Values of mean nearest-neighbour distance, density and formation energy for a set of crystals of three elements

For 11 crystals of three elements, I calculated the mean nearest-neighbour distance, density and formation energy with PBE in VASP 6.6.1, and the results are in the table below.

| crystal | structure | mean nearest-neighbour distance (Å) | density (g/cm³) | formation energy (eV/atom) |
|---|---|---|---|---|
| HfMoN2 | P4/mmm | 2.216 | 11.47 | -0.936 |
| Nb6InSn | Pm-3 | 2.709 | 8.73 | -0.074 |
| Ba2ZrS4 | I4/mmm | 2.697 | 4.13 | -1.908 |
| ZrPb2O6 | C222 | 2.007 | 4.18 | -1.394 |
| Zr2NbN3 | P-3m1 | 2.258 | 7.54 | -1.513 |
| Ga2Ni3Sb2 | C2/m | 2.442 | 7.68 | -0.238 |
| ScTiN2 | P4mm | 2.139 | 4.78 | -1.807 |
| NiPdSi4 | R-3m | 2.388 | 5.14 | -0.251 |
| Si3GeO8 | P3 | 1.632 | 2.37 | -2.495 |
| Ca2PdO3 | Immm | 2.100 | 4.79 | -2.115 |
| Pd2IN | P4_2 | 2.097 | 6.71 | 0.436 |

The highest formation energy belongs to Pd2IN (0.436 eV/atom), while Si3GeO8 has the lowest (-2.495 eV/atom). Where the density is higher, the formation energy tends to be higher too. Compare HfMoN2 with Pd2IN. The density of HfMoN2 is higher (11.47 g/cm³ against 6.71 g/cm³), and still its formation energy of -0.936 eV/atom is lower than that of Pd2IN, which is 0.436 eV/atom. Likewise, Zr2NbN3 has a higher density than NiPdSi4, 7.54 g/cm³ against 5.14 g/cm³, but a lower formation energy, -1.513 eV/atom against -0.251 eV/atom. On average, the formation energy is -2.001 eV/atom for the 3 crystals that contain oxygen and -0.786 eV/atom for the others.